# Calculated values of volume per atom, maximum zone-centre phonon frequency without LO shift and minimum optical phonon frequency for crystals of space group P2/m

The following table reports calculated volume per atom, maximum zone-centre phonon frequency without LO shift and minimum optical phonon frequency for 11 crystals of space group P2/m, obtained with r2SCAN in the unnamed plane-wave code.

| crystal | volume per atom (Å³) | max. phonon at Γ, no LO shift (cm⁻¹) | min. optical phonon at Γ (cm⁻¹) |
|---|---|---|---|
| HfVMo2 | 16.3 | 266.59 | 121.3 |
| ScVMo2 | 16.1 | 296.61 | 114.2 |
| Ti2SiGe | 15.2 | 350.44 | 95.7 |
| Al5Cu | 15.1 | 359.58 | 91.7 |
| Al5Ag | 16.2 | 332.33 | 81.7 |
| SrCu2N2 | 14.0 | 691.61 | 71.4 |
| SiGe3 | 22.0 | 461.16 | 65.9 |
| Ge3Sn | 25.8 | 280.42 | 41.4 |
| LaLuF6 | 15.8 | 455.69 | -71.0 |
| LuScF6 | 12.9 | 518.43 | -85.1 |
| ZrTi3O8 | 11.0 | 804.74 | -117.9 |

With a volume per atom of 25.8 Å³, Ge3Sn stands at the upper end of the range, while ZrTi3O8, at 11.0 Å³, marks the lower end. The volume per atom and the maximum zone-centre phonon frequency without LO shift are inversely correlated: where the volume per atom is larger, the maximum zone-centre phonon frequency without LO shift is usually lower. Comparing SiGe3 and ScVMo2 shows a deviation from this behaviour, since SiGe3 combines a larger volume per atom (22.0 Å³ against 16.1 Å³) with a maximum zone-centre phonon frequency without LO shift that is higher (461.16 cm⁻¹ against 296.61 cm⁻¹). The 3 crystals that contain germanium have a mean volume per atom of 21.0 Å³, compared with 14.7 Å³ for the remaining crystals.

As is customary, the table gives imaginary phonon frequencies with a negative sign, and each of them signals that the structure in this form is unstable.